## Crystals of space group P4/mbm that contain oxygen: calculated lattice parameter a and band gap

The table below lists the lattice parameter a and band gap of 10 crystals of space group P4/mbm that contain oxygen. All values were calculated with PBE in VASP.

| crystal | a (Å) | band gap (eV) |
|---|---|---|
| Sr2TiSnO6 | 5.652 | 1.964 |
| SrZrO3 | 5.817 | 3.265 |
| SrHfO3 | 5.782 | 3.698 |
| Sr2HfSnO6 | 5.777 | 2.667 |
| Sr2ZrSnO6 | 5.797 | 2.704 |
| Sr2ZrHfO6 | 5.797 | 3.815 |
| SrSnO3 | 5.745 | 1.381 |
| HfPbO3 | 5.818 | 2.253 |
| AgNbO3 | 5.581 | 1.048 |
| SrTiO3 | 5.573 | 1.805 |

Of all entries, Sr2ZrHfO6 shows the largest band gap, at 3.815 eV, while AgNbO3 shows the smallest band gap, at 1.048 eV. In most cases, a larger band gap goes together with a larger lattice parameter a. SrHfO3 is an exception to this trend: its band gap is larger than that of HfPbO3 (3.698 eV against 2.253 eV), yet its lattice parameter a is smaller (5.782 Å against 5.818 Å).

It is common for PBE to give band gaps that are smaller than the measured ones.